Using GPAW with local orbitals, the electron affinity, minimum direct gap and ionisation energy of 11 films with (11-20) faces that contain sulfur were calculated with PBEsol. The results are tabulated below.

| crystal | crystal structure | film | electron affinity (eV) | minimum direct gap (eV) | ionisation energy (eV) |
|---|---|---|---|---|---|
| ZnS(11-20) | wurtzite | 3.8 Å | 2.98 | 3.365 | 6.3 |
| MgCdS2(11-20) | P3m1 | 6.1 Å | 3.73 | 2.587 | 6.3 |
| ZnHgS2(11-20) | P3m1 | 3.9 Å | 3.74 | 2.347 | 6.1 |
| Zn3SeS2(11-20) | P3m1 | 7.7 Å | 3.67 | 2.294 | 6.0 |
| CdS(11-20) | wurtzite | 6.2 Å | 4.09 | 2.070 | 6.1 |
| Pb2SeS(11-20) | R-3m | 4.2 Å | 3.07 | 1.776 | 4.7 |
| GeSnSeS(11-20) | R3m | 4.0 Å | 3.67 | 1.428 | 4.8 |
| MgCdTeS(11-20) | – | 8 Å, Te at the surface | 3.73 | 1.387 | 5.1 |
| CdHgTeS(11-20) | P3m1 | 8.7 Å | 4.39 | 1.108 | 5.5 |
| GeS(11-20) | R3m | 11.3 Å | 4.03 | 0.826 | 4.8 |
| Ga2CS(11-20) | R3m | 8.8 Å | 4.23 | 0.750 | 5.0 |

ZnS(11-20) shows the largest minimum direct gap of the table and Ga2CS(11-20) the smallest. Crystals with a larger minimum direct gap mostly have a higher ionisation energy as well. An exception is seen for Pb2SeS(11-20) and CdHgTeS(11-20): Pb2SeS(11-20) has the larger minimum direct gap of the two (1.776 eV against 1.108 eV), yet its ionisation energy is lower (4.7 eV against 5.5 eV). The 3 crystals that contain zinc have a mean minimum direct gap of 2.669 eV, against 1.492 eV for the remaining crystals.